For 11 crystals that contain nitrogen, the electronic permittivity, transverse speed of sound and minimum direct gap were calculated with PBEsol using VASP 6.6.1, and the results are collected in the table below.

```
crystal     structure  electronic relative permittivity  transverse speed of sound (km/s)  minimum direct gap (eV)
YAl2InN4         P2/m                             7.998                               4.5                     1.51
Sc2Ga3InN6      P-3m1                             9.207                               4.0                     1.68
Sc2AlInN4        P3m1                             6.453                               3.4                     1.72
Y2GaInN4         P2/m                             9.039                               3.1                     1.75
YAl2InN4         C2/m                             7.765                               4.5                     1.98
ScInN2         Pmc2_1                             6.687                               2.9                     2.20
Na2LiN3O6        Imm2                             2.420                               1.9                     2.26
Si2SnN4        P2_1/m                             4.909                               3.9                     2.30
Al5GaN6            Pm                             4.810                               5.6                     3.13
ZrSiN2O            Cc                             4.402                               3.7                     3.36
ScAl3N4         P-43m                             5.420                               4.9                     3.62
```

As a general tendency, rather than a rule, the crystals with a higher electronic permittivity are those with a smaller minimum direct gap. Compared with Na2LiN3O6, ScAl3N4 has the higher electronic permittivity (5.420 against 2.420) and nevertheless the larger minimum direct gap (3.62 eV against 2.26 eV), contrary to the tendency. Another case of this kind concerns YAl2InN4 (C2/m) and Sc2AlInN4. Of the two, YAl2InN4 (C2/m) has the higher electronic permittivity, 7.765 as opposed to 6.453, whereas its minimum direct gap is larger: 1.98 eV against 1.72 eV for Sc2AlInN4. Of the crystals in the table, Sc2Ga3InN6 has the highest electronic permittivity (9.207) and Na2LiN3O6 the lowest (2.420). The 6 crystals that contain indium have a mean electronic permittivity of 7.858, against 4.392 for the remaining crystals.